The table lists 10 point defects in crystals that contain titanium with their substitution energy and gap between filled and empty levels. We calculate all values with PBE in VASP.

```
crystal     crystal structure                             defect  substitution energy (eV)  gap between filled and empty levels (eV)
SrTiO3       cubic perovskite         Pb-doped, cell of 40 atoms                     4.291                                     1.831
ZrTi3O8                  C222          N-doped, cell of 36 atoms                     5.018                                     0.816
BaSrTi2O6                P4mm         Zr-doped, cell of 30 atoms                    -0.700                                     1.847
ZrTiPb2O6                Pmm2          F-doped, cell of 30 atoms                    -0.172                                     0.000
Ba2SrTi3O9               P4mm         Zr-doped, cell of 30 atoms                    -0.900                                     2.381
TiSeS                       –  Cl-doped, sheet, cell of 36 atoms                    -0.832                                     0.000
TiFeO3                    R3c         Mg-doped, cell of 40 atoms                    -3.672                                     0.092
NaTiCu3Se4              P-43m          K-doped, cell of 36 atoms                     0.318                                     1.364
Sr2HfTiO6                I4/m         Pb-doped, cell of 30 atoms                     4.179                                     2.609
TiS2                        –   I-doped, sheet, cell of 36 atoms                     0.104                                     0.000
```

We find no clear link between the gap between filled and empty levels and the substitution energy in these crystals. The substitution energy ranges from -3.672 eV for Mg-doped TiFeO3 to 5.018 eV for N-doped ZrTi3O8. The defects have no charge, and their energies assume exchange of atoms with the pure elements.